Crystals of space group I-4m2: mean nearest-neighbour distance and density

Using VASP and optB88-vdW, the mean nearest-neighbour distance and density were calculated for 12 crystals of space group I-4m2, as listed in the table below. The mean atomic mass in the table is not a calculated result. It follows directly from the formula.

| crystal | mean atomic mass (u) | mean nearest-neighbour distance (Å) | density (g/cm³) |
|---|---|---|---|
| GeBiSbTe4 | 131 | 3.05 | 6.5 |
| GeBiSbS4 | 76 | 2.76 | 5.2 |
| AlIn4As5 | 86 | 2.62 | 5.1 |
| SrCuPdGe2 | 81 | 2.69 | 6.8 |
| AlGaPN | 35 | 2.30 | 4.4 |
| AlIn2AsP2 | 66 | 2.51 | 4.3 |
| SrZnCuGe2 | 72 | 2.70 | 6.1 |
| AlGa2AsP2 | 51 | 2.40 | 3.9 |
| SrCuAuGe2 | 99 | 2.73 | 8.0 |
| SrCuAgGe2 | 81 | 2.72 | 6.6 |
| AlB2AsP2 | 31 | 2.10 | 3.3 |
| Al2InN3 | 35 | 1.96 | 4.8 |

As a rule, the mean atomic mass and the mean nearest-neighbour distance go up together here, though not in every case. AlIn4As5 does not fit this tendency. Its mean atomic mass is higher than that of GeBiSbS4 (86 u against 76 u), yet its mean nearest-neighbour distance is smaller (2.62 Å against 2.76 Å). Of all the crystals listed, GeBiSbTe4 comes out with the largest mean nearest-neighbour distance (3.05 Å), while Al2InN3 has the smallest (1.96 Å).